## Table: mean nearest-neighbour distance, surface energy and work function for films with (100) faces

For 20 films with (100) faces I calculated the mean nearest-neighbour distance, surface energy and work function with PBEsol, using GPAW 26.7.0, and the following table sets out the results.

```
crystal,crystal structure,film,mean nearest-neighbour distance (Å),surface energy (J/m²),work function (eV)
HgGeSe2(100),Pmn2_1,5.9 Å,2.42,0.4,5.416
FeCoNi(100),C2/m,18.1 Å,2.45,2.3,5.113
RuAs2(100),Pnnm,13.6 Å,2.40,2.3,4.824
TaNbAsP(100),Imm2,10.1 Å,2.49,2.7,4.746
TiNbSi4(100),Amm2,3.5 Å,2.47,2.3,4.700
TaSiAs(100),P4/nmm,7.0 Å,2.56,2.1,4.577
Ga(100),Cmce,9.1 Å,2.52,0.6,4.449
VAl3(100),I4/mmm,3.7 Å,2.64,2.1,4.437
TiAl3(100),I4/mmm,7.6 Å,2.70,2.0,4.402
CeIr2P2(100),P4/nmm,4.1 Å,2.41,1.6,4.347
V2SeS(100),Pmmn,4.8 Å,2.28,1.1,4.258
NbAl3(100),I4/mmm,3.8 Å,2.64,2.2,4.176
SrPtGe3(100),I4mm,4.5 Å,2.65,0.9,4.050
TiSi2(100),Fddd,6.0 Å,2.48,2.4,4.034
In(100),I4/mmm,13.4 Å,3.22,0.6,4.012
NbW(100),Cmmm,9.6 Å,2.69,3.7,3.970
CeCu2Si2(100),I4/mmm,4.0 Å,2.47,1.8,3.912
TiCu(100),P4/nmm,6.2 Å,2.53,2.3,3.665
SrScSi4(100),I-4m2,6.3 Å,2.52,0.8,3.614
TiNiGe(100),Pnma,12.4 Å,2.37,2.6,2.987
```

The work function ranges from 2.987 eV for TiNiGe(100) up to 5.416 eV for HgGeSe2(100). I can make out no clear relation between mean nearest-neighbour distance and work function in this table. If I average the work function over the 3 crystals that contain arsenic, I get 4.716 eV. For the rest the mean is 4.208 eV.